Computed formation energy and effective electron mass for a set of crystals of three elements

We calculated the formation energy and effective electron mass of 11 crystals of three elements with r2SCAN, using VASP 6.6.1, and collect the results in the table below.

| crystal | structure | formation energy (eV/atom) | electron mass (mₑ) |
|---|---|---|---|
| Zr3HfO8 | I4/mmm | -3.771 | 0.890 |
| Si3CO8 | P1 | -2.472 | 0.577 |
| Al2BiSe4 | P4/nnc | -0.870 | 0.573 |
| LaHO2 | P2_1/m | -2.826 | 0.559 |
| ZnSnO2 | I-42d | -1.174 | 0.414 |
| Sn4Se3S5 | R3m | -0.463 | 0.373 |
| ZrGeTe4 | Cmc2_1 | -0.603 | 0.366 |
| Ga2PbTe4 | Cccm | -0.417 | 0.279 |
| Ga3InP4 | P3m1 | -0.443 | 0.193 |
| NaPbI3 | cubic perovskite | -0.956 | 0.177 |
| AlIn2As3 | Pm | -0.457 | 0.057 |

The effective electron mass and the formation energy are inversely correlated: where the effective electron mass is larger, the formation energy is usually lower. For Sn4Se3S5 and NaPbI3 the trend is reversed: Sn4Se3S5 has the larger effective electron mass of the two (0.373 mₑ against 0.177 mₑ), while its formation energy is higher (-0.463 eV/atom against -0.956 eV/atom). Another deviation is found when Al2BiSe4 is compared with ZnSnO2. The larger effective electron mass belongs to Al2BiSe4 (0.573 mₑ, compared with 0.414 mₑ for ZnSnO2), but the formation energy of Al2BiSe4, -0.870 eV/atom, is higher than that of ZnSnO2, -1.174 eV/atom. Si3CO8 and Al2BiSe4 have nearly the same effective electron mass (0.577 mₑ and 0.573 mₑ) but clearly different values of the formation energy (-2.472 eV/atom and -0.870 eV/atom).